## Calculated surface energy and mean nearest-neighbour distance of films with (11-20) faces that contain lead

We report calculated surface energy and mean nearest-neighbour distance for 14 films with (11-20) faces that contain lead. Calculations used SevenNet-0 in SevenNet 0.13.0.

\begin{tabular}{lrrrr}
\hline
crystal & crystal structure & film & surface energy (J/m²) & mean nearest-neighbour distance (Å) \\
\hline
Zr4AlPb(11-20) & P-6m2 & 5.0 Å & 1.097 & 2.94 \\
TaPbSe2(11-20) & P-6m2 & 3.5 Å & 0.714 & 2.67 \\
SiPbC2(11-20) & P3m1 & 6.8 Å & 0.638 & 2.01 \\
BaPbS2(11-20) & R-3m & 6.5 Å & 0.565 & 2.94 \\
GaHg2PtPb2(11-20) & R-3m & 7.1 Å & 0.359 & 2.81 \\
SrPbF4(11-20) & R-3m & 4.1 Å & 0.333 & 2.34 \\
BaPbSeS(11-20) & R3m & 4.5 Å & 0.269 & 2.78 \\
Pb2SeS(11-20) & R-3m & 8.5 Å & 0.218 & 2.78 \\
SnPb4Se3S2(11-20) & R-3m & 8.5 Å & 0.199 & 2.78 \\
MgSnPbSe3(11-20) & P3m1 & 8.3 Å & 0.187 & 2.71 \\
SnPb2SeS2(11-20) & P3m1 & 4.3 Å & 0.121 & 2.70 \\
Sn2Pb3Se3S2(11-20) & R-3m & 4.3 Å & 0.117 & 2.72 \\
MgPbSeS(11-20) & P-6m2 & 3.9 Å & 0.116 & 2.63 \\
CdPbTeSe(11-20) & R3m & 4.4 Å & 0.086 & 2.74 \\
\hline
\end{tabular}

No correlation between surface energy and mean nearest-neighbour distance can be identified from these values. Crystals that contain selenium (9 in total) show a mean surface energy of 0.225 J/m², compared with 0.598 J/m² for the others. The surface energy ranges from 0.086 J/m² for CdPbTeSe(11-20) to 1.097 J/m² for Zr4AlPb(11-20).